# Data on change in volume per atom, maximum gap near the Fermi level and distance to the site's neighbours for point defects in crystals that contain oxygen

This table gives the change in volume per atom, maximum gap near the Fermi level and distance to the site's neighbours of 15 point defects in crystals that contain oxygen. Every value was computed with PBE using VASP 6.6.1.

| crystal | crystal structure | defect | change in volume (%) | max. gap near the Fermi level (eV) | mean distance to neighbours (Å) |
|---|---|---|---|---|---|
| Ca4Al6O13 | I-43m | F-doped, cell of 46 atoms | 1.89 | 3.47 | 2.546 |
| NaLiTaNbO6 | R3 | Ca-doped, cell of 40 atoms | 0.73 | 2.89 | 2.444 |
| La5YO9 | P3m1 | 6.67% Zr | -1.74 | 3.66 | 2.257 |
| AlInCdO4 | R3m | Ag-doped, cell of 28 atoms | -0.39 | 0.55 | 2.203 |
| MgO | rock salt | N-doped, cell of 54 atoms | 0.58 | 3.69 | 2.143 |
| MgZn3Cd2O6 | R3 | Sb-doped, cell of 24 atoms | 1.33 | 0.52 | 2.141 |
| AlGa3O6 | Cm | 11.1% Sn | 4.04 | 1.93 | 2.136 |
| Ba2ZrTiO6 | P4mm | 8.33% N | 1.25 | 1.22 | 2.107 |
| Ta2O5 | Cmmm | Zr-doped, cell of 28 atoms | 1.63 | 2.33 | 2.100 |
| In2O3 | R-3c | 25% Ge | -3.47 | 0.36 | 2.009 |
| BaSr2Ti3O9 | P-3m1 | 11.1% Ni | -0.77 | 0.99 | 1.943 |
| ZrTiO4 | I-4m2 | Si-doped, cell of 30 atoms | -2.26 | 2.51 | 1.840 |
| Si3GeO8 | P2/m | 12.5% N | 1.73 | 1.89 | 1.834 |
| ZnGeO3 | R-3 | Si-doped, cell of 40 atoms | -1.16 | 2.25 | 1.825 |
| BPO4 | I-4 | Ge-doped, cell of 30 atoms | 3.39 | 5.94 | 1.760 |

Comparing change in volume per atom with maximum gap near the Fermi level across the entries reveals no clear pattern. Among all entries, Ge-doped BPO4 shows the largest maximum gap near the Fermi level (5.94 eV) and In2O3 with 25% Ge the smallest (0.36 eV).